Calculated density of states near the Fermi level, mean nearest-neighbour distance and phonon-limited resistivity at 300 K for crystals of space group P4/mmm

The table lists density of states near the Fermi level, mean nearest-neighbour distance and phonon-limited resistivity at 300 K for 8 crystals of space group P4/mmm, calculated with r2SCAN in the unnamed plane-wave code.

```
crystal,DOS within 0.2 eV of the Fermi level (states/eV per atom),mean nearest-neighbour distance (Å),resistivity from phonons at 300 K (μΩ cm)
ZrHfSiB,0.373,2.5648,12.00
NbGaCo2,0.641,2.5093,15.83
W3Mo,0.465,2.7406,5.45
AlCuRh2,0.951,2.5605,13.94
TiAl5Co,0.355,2.5133,11.06
Y3Zn2Ag,0.771,3.0926,46.99
Y3Zn2Cu,0.758,3.0414,50.72
Y3Zn2Au,0.686,3.0773,45.20
```

The phonon-limited resistivity at 300 K is highest for Y3Zn2Cu and lowest for W3Mo, at 50.72 μΩ cm and 5.45 μΩ cm. In most cases a higher phonon-limited resistivity at 300 K comes with a higher density of states near the Fermi level. Not every pair follows this. For Y3Zn2Cu the phonon-limited resistivity at 300 K is 50.72 μΩ cm, for AlCuRh2 it is 13.94 μΩ cm, yet the density of states near the Fermi level of Y3Zn2Cu, at 0.758 states/eV per atom, is lower than the 0.951 states/eV per atom of AlCuRh2. Along Y3Zn2Cu 50.72 μΩ cm, Y3Zn2Ag 46.99 μΩ cm, Y3Zn2Au 45.20 μΩ cm, one element moves down its group and the phonon-limited resistivity at 300 K falls at each step.